**Values of maximum atomic spin moment and density of states near the Fermi level for crystals of two elements**

We calculated the maximum atomic spin moment and density of states near the Fermi level of 17 crystals of two elements with LDA (VWN), using FLEUR, and collected the results in this table. For the structures, we relied on a prior relaxation with PBEsol. The mean atomic mass column comes straight from the chemical formula, not from the calculations.

| crystal | structure | max. spin moment of an atom (μB) | mean atomic mass (u) | DOS within 0.2 eV of the Fermi level (states/eV per atom) |
|---|---|---|---|---|
| FeP | Pnma | 0.50 | 43.41 | 0.37 |
| CoCu | P-3m1 | 1.56 | 61.24 | 0.63 |
| Fe2Pd | CdI2 type | 2.66 | 72.70 | 1.16 |
| TiPt2 | Cmmm | 0.00 | 146.01 | 1.08 |
| FeCo3 | Cu3Au type | 2.42 | 58.16 | 1.30 |
| NiAg | P4/mmm | 0.26 | 83.28 | 1.49 |
| CoRu2 | Fmmm | 1.50 | 87.02 | 1.75 |
| MoO2 | P4_2/mnm | 0.00 | 42.65 | 1.13 |
| Mn2Te3 | R-3c | 2.33 | 98.54 | 0.83 |
| Mn5Mo3 | P4/mmm | 1.57 | 70.32 | 1.46 |
| CoAg | P4/mmm | 1.71 | 83.40 | 1.29 |
| CoRu2 | P6_3/mmc | 0.90 | 87.02 | 1.07 |
| TaCo2 | cubic Laves | 0.00 | 99.61 | 1.54 |
| Fe3Ni2 | I4/mmm | 2.64 | 56.98 | 1.57 |
| MnBi | NiAs type | 3.36 | 131.96 | 0.55 |
| BeCo | CsCl type | 0.39 | 33.97 | 0.95 |
| MnFe2 | CdI2 type | 0.00 | 55.54 | 1.64 |

Sorting by maximum atomic spin moment doesn't bring the density of states near the Fermi level into any clear order here. At 1.75 states/eV per atom, the density of states near the Fermi level of CoRu2 (Fmmm) is the highest density of states near the Fermi level here. The lowest density of states near the Fermi level is that of FeP, at 0.37 states/eV per atom.